So what we're looking at is density of states near the Fermi level, work function and mean nearest-neighbour distance for 12 films with (001) faces, all calculated with r2SCAN in the unnamed code.

\begin{tabular}{lrrrrr}
\hline
crystal & crystal structure & film & DOS within 0.2 eV of the Fermi level (states/eV per atom) & work function (eV) & mean nearest-neighbour distance (Å) \\
\hline
Pt(001) & fcc & 3.9 Å & 1.81 & 5.823 & 2.718 \\
PdSe2(001) & Pa-3 & 12.7 Å & 0.39 & 5.007 & 2.451 \\
MgCu4P2(001) & – & 9 Å, Mg at the surface & 0.16 & 4.896 & 2.308 \\
PtSi(001) & Pnma & 14.8 Å & 0.31 & 4.865 & 2.403 \\
NiSi(001) & P2\_13 & 11.2 Å & 0.31 & 4.787 & 2.307 \\
FeNi(001) & Pmma & 8.6 Å & 0.59 & 4.595 & 2.431 \\
Cu3Sn(001) & – & 10 Å, Sn at the surface & 0.37 & 4.433 & 2.570 \\
Al(001) & fcc & 10.1 Å & 0.44 & 4.411 & 2.819 \\
V4Pd5(001) & I4/mmm & 7.4 Å & 0.87 & 4.334 & 2.503 \\
Ti(001) & fcc & 14.2 Å & 1.84 & 4.029 & 2.826 \\
Ta8Au(001) & I4/mmm & 3.4 Å & 1.22 & 3.880 & 2.613 \\
Zr3Hf4NbSi8(001) & – & 12 Å, Nb at the surface & 0.45 & 3.475 & 2.537 \\
\hline
\end{tabular}

Now compare density of states near the Fermi level with mean nearest-neighbour distance: crystals with a higher density of states near the Fermi level mostly have a larger mean nearest-neighbour distance too. Against the trend, FeNi(001) has a higher density of states near the Fermi level than Cu3Sn(001), 0.59 states/eV per atom against 0.37 states/eV per atom, and a mean nearest-neighbour distance that is smaller, 2.431 Å against 2.570 Å. The mean nearest-neighbour distance spans from 2.307 Å for NiSi(001) up to 2.826 Å for Ti(001).